## Calculated Fermi velocity and density of states near the Fermi level of crystals that contain gallium

Consider the following 6 crystals that contain gallium. Their Fermi velocity and density of states near the Fermi level were calculated using GPAW with local orbitals at the PBE level, and the results are given in the table. The mean atomic mass is simply worked out from the formula, and so stands apart from the calculated values.

| crystal | structure | mean atomic mass (u) | mean Fermi velocity (×10⁵ m/s) | DOS within 0.2 eV of the Fermi level (states/eV per atom) |
|---|---|---|---|---|
| GaFe3 | Cu3Au type | 59.3 | 3.04 | 0.460 |
| GaAuSe2 | P3m1 | 106.2 | 3.58 | 0.260 |
| GaBBi2 | P3m1 | 124.6 | 4.12 | 0.216 |
| MnGaCo2 | Heusler | 60.6 | 2.03 | 0.580 |
| GaAlSb2 | Cm | 85.1 | 9.53 | 0.396 |
| GaCuSeS | P3m1 | 61.1 | 2.44 | 0.276 |

At one end of the range of Fermi velocities stands GaAlSb2, with 9.53 ×10⁵ m/s. At the other end is MnGaCo2, with 2.03 ×10⁵ m/s. The mean atomic mass and the Fermi velocity broadly rise together: the crystals with a higher mean atomic mass are, for the most part, those with a higher Fermi velocity. This does not hold for every pair. Although the mean atomic mass of GaAuSe2 (106.2 u) is higher than that of GaAlSb2 (85.1 u), the Fermi velocity of GaAuSe2 is lower: 3.58 ×10⁵ m/s against 9.53 ×10⁵ m/s.